# Calculated band gaps of crystals with the wurtzite structure

The table below lists the band gaps of 6 crystals with the wurtzite structure, as calculated with PBEsol0 in VASP 6.6.1. The geometries were not relaxed in the present calculations. They had been relaxed earlier with LDA. The mean atomic mass is included for reference. It is obtained from the formula and does not depend on the calculations.

| crystal | mean atomic mass (u) | band gap (eV) |
|---|---|---|
| CdTe | 120.00 | 2.3 |
| MgTe | 75.95 | 4.0 |
| GaAs | 72.32 | 2.2 |
| InAs | 94.87 | 1.2 |
| ZnTe | 96.49 | 3.0 |
| AlAs | 50.95 | 3.0 |

The largest band gap in the table belongs to MgTe (4.0 eV), the smallest to InAs (1.2 eV). For these crystals, mean atomic mass and band gap appear to vary independently of each other.